**Calculated values of mean nearest-neighbour distance and layer spacing for sheets that contain sulfur**

The mean nearest-neighbour distance and layer spacing of 12 sheets that contain sulfur are listed in the table below. All values were calculated with CHGNet 0.3.0+D3(BJ) in the chgnet package.

```
crystal,form,mean nearest-neighbour distance (Å),layer spacing (Å)
TiS3,2 layers,2.257,8.7166
GaS,3 layers,2.345,7.4101
ZrS3,2 layers,2.346,8.6818
SiSeS,2 layers,2.352,5.9657
Al2SeS,3 layers,2.378,7.8421
PtS2,2 layers,2.389,4.7446
MoS2,4 layers,2.404,6.0499
GeSeS,4 layers,2.468,5.9108
ZrHf2S6,2 layers,2.537,5.9117
ZrHfS4,2 layers,2.540,5.9438
HfSeS,3 layers,2.573,5.9784
SnS2,3 layers,2.580,5.7675
```

The mean nearest-neighbour distance is largest for SnS2 (2.580 Å) and smallest for TiS3 (2.257 Å). Across the table, a larger layer spacing mostly coincides with a smaller mean nearest-neighbour distance. One deviation is seen for HfSeS compared with PtS2: the layer spacing is larger for HfSeS (5.9784 Å) than for PtS2 (4.7446 Å), whereas the mean nearest-neighbour distance of HfSeS (2.573 Å) is larger than that of PtS2 (2.389 Å).